### Crystals that contain germanium: volume per atom, maximum atomic spin moment and formation energy

This table brings together 7 crystals that contain germanium and their volume per atom, maximum atomic spin moment and formation energy. The numbers come from PBE+U calculations run in VASP. Unlike the other columns, the mean atomic mass needs no calculation: it comes straight from the formula.

| crystal | structure | volume per atom (Å³) | mean atomic mass (u) | max. spin moment of an atom (μB) | formation energy (eV/atom) |
|---|---|---|---|---|---|
| Eu2Zn15Ge2 | R-3m | 17.36 | 75.3 | 6.7 | -0.167 |
| GdRh2IrGe2 | Imma | 17.32 | 116.8 | 6.9 | -0.746 |
| VFeGe2O6 | C2/c | 11.98 | 34.8 | 3.7 | -2.042 |
| Na2Mn3Ge5O14 | P-1 | 13.97 | 33.2 | 4.6 | -2.075 |
| Li5FeGe2O8 | C2 | 11.56 | 22.7 | 4.2 | -2.228 |
| Ba2VGe2O8 | P4bm | 16.34 | 46.1 | 1.0 | -2.679 |
| Ca3MnGe2O8 | C2/c | 13.47 | 32.0 | 4.6 | -2.722 |

If you sort the crystals by mean atomic mass, the formation energy generally climbs along with it, if not at every single step. Ba2VGe2O8 goes against this: its mean atomic mass is higher than that of Na2Mn3Ge5O14 (46.1 u against 33.2 u), yet its formation energy is lower (-2.679 eV/atom against -2.075 eV/atom). The formation energy ranges from -2.722 eV/atom for Ca3MnGe2O8 up to -0.167 eV/atom for Eu2Zn15Ge2.